### Mean nearest-neighbour distance and surface energy across a set of films with (100) faces

This table collects calculated values for 16 films with (100) faces. The properties shown are mean nearest-neighbour distance and surface energy, and every value comes from PET-OMat-S calculations in UPET 0.3.1.

<table>
<tr><th>crystal</th><th>crystal structure</th><th>film</th><th>mean nearest-neighbour distance (Å)</th><th>surface energy (J/m²)</th></tr>
<tr><td>BaSn(100)</td><td>Cmcm</td><td>10.7 Å</td><td>3.27</td><td>0.5</td></tr>
<tr><td>Al5Ni(100)</td><td>C2/m</td><td>13.3 Å</td><td>2.58</td><td>0.7</td></tr>
<tr><td>Ge3C(100)</td><td>P-4m2</td><td>9.1 Å</td><td>2.16</td><td>0.8</td></tr>
<tr><td>SiO2(100)</td><td>rutile</td><td>10.6 Å</td><td>1.75</td><td>1.0</td></tr>
<tr><td>Si3Pb2C5(100)</td><td>C2</td><td>3.7 Å</td><td>1.86</td><td>1.2</td></tr>
<tr><td>TaAs2(100)</td><td>C2/m</td><td>12.2 Å</td><td>2.63</td><td>1.2</td></tr>
<tr><td>NiPdGe(100)</td><td>Pmn2_1</td><td>7.8 Å</td><td>2.43</td><td>1.3</td></tr>
<tr><td>Ni2SiGe(100)</td><td>Pmn2_1</td><td>5.1 Å</td><td>2.29</td><td>1.5</td></tr>
<tr><td>Co2NiSi6(100)</td><td>I4/mmm</td><td>7.6 Å</td><td>2.31</td><td>1.5</td></tr>
<tr><td>CeCo2Si2(100)</td><td>I4/mmm</td><td>5.8 Å</td><td>2.39</td><td>1.8</td></tr>
<tr><td>MoSiGe(100)</td><td>Pmn2_1</td><td>5.1 Å</td><td>2.52</td><td>1.9</td></tr>
<tr><td>NbCr3C4(100)</td><td>C2/m</td><td>4.8 Å</td><td>1.89</td><td>2.2</td></tr>
<tr><td>CoMo2S4(100)</td><td>C2/m</td><td>16.6 Å</td><td>2.30</td><td>2.3</td></tr>
<tr><td>VWN2(100)</td><td>Imm2</td><td>5.6 Å</td><td>2.02</td><td>2.5</td></tr>
<tr><td>TaW(100)</td><td>Cmmm</td><td>14.4 Å</td><td>2.74</td><td>3.3</td></tr>
<tr><td>NbW3C4(100)</td><td>Imm2</td><td>7.4 Å</td><td>2.12</td><td>3.3</td></tr>
</table>

For Ge3C(100) the mean nearest-neighbour distance is 2.16 Å, and for NbW3C4(100) it is 2.12 Å, which is very close. The surface energy of the two is not close at all: 0.8 J/m² compared with 3.3 J/m². Sorting the crystals by mean nearest-neighbour distance does not bring any order into the surface energy. In this table, the two properties are not clearly related. On average, the surface energy is 3.0 J/m² for the 3 crystals that contain tungsten and 1.4 J/m² for all the others.